**Crystals of the WC type: Fermi velocity and density of states near the Fermi level**

The rows hold 11 crystals of the WC type. Their Fermi velocity and density of states near the Fermi level are calculated values, obtained with PBEsol in FLEUR. All crystal structures had been relaxed with PBE before these calculations. Mean atomic masses follow from the formulas. They are not results of the calculations.

```
crystal,mean Fermi velocity (×10⁵ m/s),DOS within 0.2 eV of the Fermi level (states/eV per atom),mean atomic mass (u)
CuRh,2.81,1.402,83
AgIr,3.09,1.247,150
AgRu,3.18,1.430,104
NbC,3.63,0.831,52
WSi,4.89,0.326,106
MoC,5.55,0.217,54
LiPt,8.53,0.312,101
LiCd,9.52,0.415,60
SiC,10.83,0.285,20
ZnCd,11.97,0.315,89
BP,14.14,0.315,21
```

- Sort the rows by density of states near the Fermi level, and the Fermi velocity mostly falls.
- ZnCd breaks the tendency. With 0.315 states/eV per atom, its density of states near the Fermi level is higher than the 0.217 states/eV per atom of MoC. Its Fermi velocity of 11.97 ×10⁵ m/s is higher than the 5.55 ×10⁵ m/s of MoC.
- In density of states near the Fermi level, LiPt and BP are close, at 0.312 states/eV per atom and 0.315 states/eV per atom. In Fermi velocity they are far apart, at 8.53 ×10⁵ m/s and 14.14 ×10⁵ m/s.